Films that contain hydrogen: band gap and ionisation energy

The table below lists the band gap and ionisation energy of 14 films that contain hydrogen, calculated with PBEsol in Quantum ESPRESSO.

```
crystal,crystal structure,film,band gap (eV),ionisation energy (eV)
SrAlGeH(11-20),P3m1,8.5 Å,0.52,4.009
InHO2(100),Pmn2_1,4.9 Å,1.56,6.124
Na2PtH6(110),Fm-3m,10.2 Å,3.54,6.131
CaH2(010),Pnma,7.1 Å,2.96,4.355
SiGe3H(010),–,"13 Å, H-capped, H at the surface",0.29,4.273
NaH(001),rock salt,12.0 Å,3.26,4.142
NaBH4(001),P4_2/nmc,8.7 Å,5.79,6.725
Na2LiH3S3(100),–,"11 Å, Li at the surface",3.02,5.719
Mg3H2Cl4(100),I4/mmm,7.3 Å,4.39,7.360
RbH(110),rock salt,8.4 Å,2.28,3.154
CsHF2(100),I4/mcm,12.2 Å,6.39,7.569
BaHCl(100),–,"9 Å, Ba at the surface",3.51,4.801
LaH3(110),Fm-3m,11.7 Å,0.60,2.462
BaPbH6(11-20),R-3m,7.2 Å,0.49,4.720
```

There is a general tendency for the ionisation energy and the band gap to rise together, though not in every case. Compare InHO2(100) and NaH(001): the ionisation energy is higher for InHO2(100) (6.124 eV, against 4.142 eV), but the band gap is smaller (1.56 eV, against 3.26 eV). Of all the crystals here, CsHF2(100) has the highest ionisation energy (7.569 eV), while LaH3(110) has the lowest (2.462 eV).